Crystals that contain lanthanum: elastic constant C44, elastic constant C33, formation energy and bulk modulus

This covers 9 crystals that contain lanthanum. The elastic constant C44, elastic constant C33, formation energy and bulk modulus in the table were all obtained from SevenNet-l3i5 calculations in SevenNet.

\begin{tabular}{lrrrrr}
\hline
crystal & structure & C44 (GPa) & C33 (GPa) & formation energy (eV/atom) & bulk modulus (GPa) \\
\hline
LaCo3Si2 & P6/mmm & 69 & 278.2 & -0.6595 & 150.9 \\
La2YAlO6 & R-3 & 43 & 229.2 & -3.3192 & 141.8 \\
LaAlPbO4 & I4mm & 30 & 175.8 & -2.5615 & 139.2 \\
LaTaS2O2 & R-3m & 50 & 244.6 & -1.8573 & 129.3 \\
La2ScAlO6 & R3 & 33 & 173.0 & -3.1875 & 111.8 \\
La2LuScO6 & R3 & 41 & 147.1 & -3.4382 & 103.8 \\
La2HSe2F & P-6m2 & 37 & 113.3 & -2.2764 & 73.9 \\
LaMnZn2 & P4/mmm & 43 & 113.1 & -0.0512 & 54.7 \\
La3ScGe3 & P-6m2 & 37 & 42.3 & -0.7725 & 51.3 \\
\hline
\end{tabular}

Broadly, the crystals with a higher bulk modulus are the ones with a higher elastic constant C33, though there are exceptions. A case that breaks the pattern is La2YAlO6. Its bulk modulus is higher than that of LaTaS2O2 (141.8 GPa vs. 129.3 GPa), and still its elastic constant C33 is lower, 229.2 GPa against 244.6 GPa for LaTaS2O2.